## How films that contain iodine compare in minimum direct gap and electron affinity

For 7 films that contain iodine, we calculated the minimum direct gap and electron affinity. The calculations used PBE and were carried out in CP2K 2026.2. The geometries used here were relaxed in advance with PBEsol.

```
crystal            crystal structure    film  minimum direct gap (eV)  electron affinity (eV)
Mg2AsI(11-20)                   P3m1   8.2 Å                    1.332                   3.643
ZnCdAsI(11-20)                   R3m   8.9 Å                    1.413                   3.801
Cs2ZrI6(111)                   Fm-3m  20.0 Å                    1.784                   3.652
PbI2(001)                     rutile   4.7 Å                    2.536                   3.579
Cs3RbI2Br2(10-10)               R-3m   7.4 Å                    2.669                   1.848
NaI(110)                   rock salt   9.0 Å                    3.300                   2.380
BaSrI2F2(010)                 P2_1/m   4.6 Å                    4.547                   1.846
```

ZnCdAsI(11-20) has the largest electron affinity in the table. The smallest belongs to BaSrI2F2(010). In most cases, the crystals with the larger minimum direct gap show the smaller electron affinity. ZnCdAsI(11-20) and Mg2AsI(11-20) break the pattern. The minimum direct gap of ZnCdAsI(11-20), 1.413 eV, is larger than the 1.332 eV of Mg2AsI(11-20). Even so, its electron affinity is larger: 3.801 eV against 3.643 eV.